The following table holds calculated minimum direct gap, electron affinity and ionisation energy for 12 films that contain oxygen. The calculations used PBE and were run in CP2K.

\begin{tabular}{lrrrrr}
\hline
crystal & crystal structure & film & minimum direct gap (eV) & electron affinity (eV) & ionisation energy (eV) \\
\hline
NaLiCl2O8(010) & Amm2 & 6.8 Å & 5.385 & 2.310 & 7.70 \\
ZrHfO4(010) & Pc & 5.3 Å & 3.956 & 3.422 & 7.38 \\
Al2O3(10-11) & R-3c & 9.9 Å & 3.627 & 3.435 & 7.04 \\
CaMoO4(001) & I4\_1/a & 5.8 Å & 3.473 & 4.019 & 7.49 \\
TiO2(110) & C2/m & 3.6 Å & 3.182 & 4.325 & 7.51 \\
HfO2(100) & P4\_2/nmc & 5.3 Å & 2.810 & 2.029 & 4.84 \\
Y2ZrCdO6(001) & P2\_1/c & 11.5 Å & 2.059 & 3.184 & 5.23 \\
Cs3Na6B3Se2O7(100) & – & 9 Å, Se at the surface & 1.832 & 1.649 & 3.26 \\
WO3(100) & P4/ncc & 8.0 Å & 1.825 & 6.676 & 8.49 \\
Ti2N2O(010) & Cc & 5.2 Å & 1.583 & 4.300 & 5.88 \\
Cs2O(11-20) & R-3m & 4.2 Å & 0.796 & 1.290 & 2.09 \\
Cu2O(111) & Pn-3m & 5.0 Å & 0.767 & 4.554 & 5.30 \\
\hline
\end{tabular}

The electron affinity ranges from 1.290 eV for Cs2O(11-20) to 6.676 eV for WO3(100). A larger electron affinity is, for the most part, accompanied by a higher ionisation energy. The tendency does not hold for Cu2O(111) and NaLiCl2O8(010). Although Cu2O(111) has a larger electron affinity (4.554 eV, compared with 2.310 eV), its ionisation energy is lower: 5.30 eV against 7.70 eV.